For each of 8 crystals of space group P-43m, the table gives density and volume per atom. The values come from calculations with PET-OMat-S, carried out in UPET.

```
crystal   density (g/cm³)  volume per atom (Å³)
Mg4GeBr4            2.975                  30.4
GaAl3N4             3.927                  10.9
Cd4SeS3             4.794                  27.1
Mn3CdTe4            4.919                  33.2
GaIn3As4            5.266                  28.1
Mo3SiC4             6.124                  12.3
Hg4Se3S             7.452                  29.8
PdPtSi             11.618                  15.7
```

The data give no consistent trend of density with volume per atom. Dividing the mean atomic mass (u) by the volume per atom (Å³) and multiplying by 1.6605 gives the density in g/cm³.